This file holds density, formation energy and mean nearest-neighbour distance for 16 crystals of two elements. The values come from SevenNet-0 calculations run in SevenNet.

```
crystal     structure  density (g/cm³)  formation energy (eV/atom)  mean nearest-neighbour distance (Å)
CoIr        NiAs type           16.379                      0.0661                                 2.57
Pd3Pt      Cu3Au type           13.783                     -0.0156                                 2.80
Ta2Ni    antifluorite           13.416                      0.2001                                 2.57
Nb3Bi           Pm-3n           10.299                      0.0828                                 2.78
NiMo          WC type            9.588                      0.0055                                 2.65
Co4Cu              Cm            8.920                      0.0706                                 2.46
Mo5B6            Cmmm            8.146                     -0.5625                                 2.05
Al7Pt3          Im-3m            7.513                     -0.8149                                 2.57
TiCo2     cubic Laves            7.483                     -0.3553                                 2.49
MoP         NiAs type            7.177                     -0.6709                                 2.47
LaSn2            Cmmm            7.093                     -0.7079                                 3.24
VAs         NiAs type            6.777                     -0.4715                                 2.51
NiSi2        fluorite            4.746                     -0.3747                                 2.35
Al2O3            Cmcm            4.035                     -2.7863                                 1.88
CaF2             Pnma            3.357                     -3.8571                                 2.34
Ca2Ge        P6_3/mmc            3.109                     -0.5578                                 3.14
```

The table shows a trend. Where the density is higher, the formation energy is mostly higher. Compare Al7Pt3 and NiSi2. Al7Pt3 has the higher density, 7.513 g/cm³ against 4.746 g/cm³. But its formation energy is lower, -0.8149 eV/atom against -0.3747 eV/atom. The highest density belongs to CoIr (16.379 g/cm³). The lowest density belongs to Ca2Ge (3.109 g/cm³). For the 3 crystals that contain cobalt, the density averages 10.927 g/cm³. For the remaining crystals it averages 7.618 g/cm³.